For this exercise I calculated the volume per atom, formation energy and effective hole mass of 14 crystals of space group Cmc2_1 with r2SCAN, running VASP 6.6.1, and collected the results in the table below. Unlike the other columns, the mean atomic mass needs no calculation beyond the formula.

| crystal | volume per atom (Å³) | mean atomic mass (u) | formation energy (eV/atom) | hole mass (mₑ) |
|---|---|---|---|---|
| Li2SnO3 | 11.852 | 30 | -1.9675 | 1.4 |
| B3AsP2 | 12.297 | 28 | -0.3405 | 0.3 |
| Si3GeC2 | 13.193 | 30 | 0.0337 | 0.6 |
| MgCd3O4 | 15.068 | 53 | -1.6116 | 0.6 |
| Al3As2N | 17.582 | 41 | -0.8281 | 0.5 |
| Li2GeS3 | 20.344 | 30 | -1.0530 | 0.7 |
| Zn3Se2S | 21.631 | 64 | -0.8846 | 0.4 |
| K2S3 | 27.252 | 35 | -0.9700 | 2.8 |
| In3As2P | 27.528 | 88 | -0.3776 | 0.1 |
| Cd3Se2S | 27.726 | 88 | -0.7627 | 0.3 |
| MgZnCdTeSe2 | 27.833 | 81 | -0.9315 | 0.4 |
| Mg2PbSe2S | 28.520 | 74 | -1.1609 | 1.2 |
| RbKS3 | 28.764 | 44 | -0.9774 | 3.0 |
| RbKTe3 | 40.290 | 101 | -0.8666 | 0.9 |

As a rule, where the effective hole mass is larger, the formation energy is lower. There are exceptions, such as K2S3 and MgCd3O4: K2S3 has the larger effective hole mass (2.8 mₑ against 0.6 mₑ), yet its formation energy is higher (-0.9700 eV/atom against -1.6116 eV/atom). I split the table into the 3 crystals that contain potassium and the remaining ones. Their mean effective hole masses are 2.2 mₑ and 0.6 mₑ.